**Selected crystals of two elements and their calculated minimum direct gaps**

Listed below are 20 crystals of two elements together with their minimum direct gaps. These quantities were computed with HSE06, and the calculations were run in VASP. The crystal structures used in these calculations had previously been relaxed with PBEsol. The column for mean atomic mass is derived from the composition of each crystal rather than from the calculations.

```
crystal     structure  mean atomic mass (u)  minimum direct gap (eV)
Ca3Bi2          P-3m1                 107.6                    0.812
SiSn         P6_3/mmc                  73.4                    0.879
HfC       zinc blende                  95.3                    0.973
Ca2Sn    antifluorite                  66.3                    1.200
PdP2             C2/c                  56.1                    1.312
Si3Ge4            R3m                  53.5                    1.439
Hf3N4           Fd-3m                  84.5                    2.083
CuBr         P6_3/mmc                  71.7                    2.123
Mg2Si    antifluorite                  25.6                    2.618
CdS         rock salt                  72.2                    3.021
TiO2             Pa-3                  26.6                    3.184
Li3Sb           Fm-3m                  35.6                    3.253
B6P              R-3m                  13.7                    3.516
TiO2             Pbca                  26.6                    3.832
GaN         rock salt                  41.9                    4.118
TiO2           P6_222                  26.6                    5.147
Sc2O3             R3m                  27.6                    5.325
HfO2             Pnma                  70.2                    6.115
Si3N4            P31c                  20.0                    6.194
SiO2           C222_1                  20.0                    7.371
```

The values of the minimum direct gap span the interval between 0.812 eV, found for Ca3Bi2, and 7.371 eV, found for SiO2. As a rule, though with some deviations, the crystals whose mean atomic mass is higher are those whose minimum direct gap is smaller.

HfO2 and Mg2Si do not follow the tendency. The mean atomic mass is 70.2 u for HfO2 and 25.6 u for Mg2Si, so higher for HfO2, while the minimum direct gap of HfO2 (6.115 eV) is larger than that of Mg2Si (2.618 eV). On average, the minimum direct gap is 5.162 eV for the 6 crystals that contain oxygen and 2.396 eV for the others.